### Mean nearest-neighbour distance and ionisation energy of single layers

Listed are 8 single layers together with their mean nearest-neighbour distance and ionisation energy. The values were calculated in VASP with TPSS.

<table>
<tr><th>crystal</th><th>mean nearest-neighbour distance (Å)</th><th>ionisation energy (eV)</th></tr>
<tr><td>TiO2</td><td>1.980</td><td>8.4</td></tr>
<tr><td>NiCl2</td><td>2.399</td><td>6.8</td></tr>
<tr><td>InSe</td><td>2.673</td><td>6.0</td></tr>
<tr><td>Sb2S3</td><td>2.721</td><td>5.9</td></tr>
<tr><td>Ge2Sb2S5</td><td>2.692</td><td>5.6</td></tr>
<tr><td>Sb2Se3</td><td>2.848</td><td>5.5</td></tr>
<tr><td>Sb2Te3</td><td>3.044</td><td>5.0</td></tr>
<tr><td>La2GeBr2</td><td>3.078</td><td>4.7</td></tr>
</table>

With 3.078 Å, La2GeBr2 shows the largest mean nearest-neighbour distance of the set, while TiO2, with 1.980 Å, shows the smallest. Taken as a whole, the data suggest that a higher ionisation energy is usually accompanied by a smaller mean nearest-neighbour distance. An exception is Sb2S3 compared with Ge2Sb2S5: its ionisation energy is higher, 5.9 eV against 5.6 eV, yet its mean nearest-neighbour distance, 2.721 Å, is larger than the 2.692 Å of Ge2Sb2S5.